Crystals that contain indium compared by effective hole mass, effective electron mass and minimum direct gap

Calculations with PBEsol+D3(BJ) in VASP 6.6.1 supplied the effective hole mass, effective electron mass and minimum direct gap shown for the 6 crystals that contain indium in this table. The crystal structures used here had been relaxed beforehand with r2SCAN.

\begin{tabular}{lrrrr}
\hline
crystal & structure & hole mass (mₑ) & electron mass (mₑ) & minimum direct gap (eV) \\
\hline
SrIn2Se4 & Cccm & 0.67 & 0.19 & 1.7 \\
AlInAs2 & I-42d & 0.14 & 0.05 & 0.7 \\
Al3InO6 & R-3 & 1.97 & 0.37 & 3.9 \\
GaIn3S6 & R3 & 0.65 & 0.06 & 0.5 \\
InAlSb2 & I-42d & 0.08 & 0.03 & 0.5 \\
AlInP2 & I-42d & 0.32 & 0.34 & 1.6 \\
\hline
\end{tabular}

The minimum direct gap and the effective electron mass move largely in step, and a larger effective electron mass is found mostly among the crystals whose minimum direct gap is larger. Among the crystals that break the pattern are SrIn2Se4 and AlInP2, where a larger minimum direct gap for SrIn2Se4 (1.7 eV against 1.6 eV) goes with a smaller effective electron mass (0.19 mₑ against 0.34 mₑ).